The distance to the site's neighbours, change in volume per atom and substitution energy reported here for 6 titanium-doped crystals that contain tungsten are calculated values. I obtained them with MACE-MPA-0, as implemented in MACE, and list them in the table.

```
crystal  crystal structure                      defect  mean distance to neighbours (Å)  change in volume (%)  substitution energy (eV)
WSi2                I4/mmm  Ti-doped, cell of 27 atoms                             2.66                   1.3                      0.69
W                      bcc  Ti-doped, cell of 32 atoms                             2.75                   0.1                     −0.78
W2MoN3               P-6m2  Ti-doped, cell of 24 atoms                             2.16                  −0.1                     −2.74
WN                 WC type  Ti-doped, cell of 36 atoms                             2.17                  −0.2                     −2.91
WMoN2                 P3m1  Ti-doped, cell of 36 atoms                             1.97                  −0.2                     −2.42
ZrHfW4               F-43m  Ti-doped, cell of 24 atoms                             3.18                  −0.7                      0.75
```

- In this set, the distance to the site's neighbours is largest for Ti-doped ZrHfW4 and smallest for Ti-doped WMoN2, at 3.18 Å and 1.97 Å respectively.
- Crystals with a higher substitution energy tend to have a larger distance to the site's neighbours as well, although the trend is not strict.
- I find a departure from this tendency in Ti-doped WMoN2 and Ti-doped WN. The substitution energy is −2.42 eV for Ti-doped WMoN2 and −2.91 eV for Ti-doped WN, so it is higher for Ti-doped WMoN2, yet the distance to the site's neighbours of Ti-doped WMoN2, 1.97 Å, is smaller than the 2.17 Å of Ti-doped WN.
- Averaged over the 3 crystals that contain nitrogen, the distance to the site's neighbours is 2.10 Å. For the other crystals the mean is 2.86 Å.

Each defect is treated as neutral, and atoms exchanged in forming it are referred to the pure elements.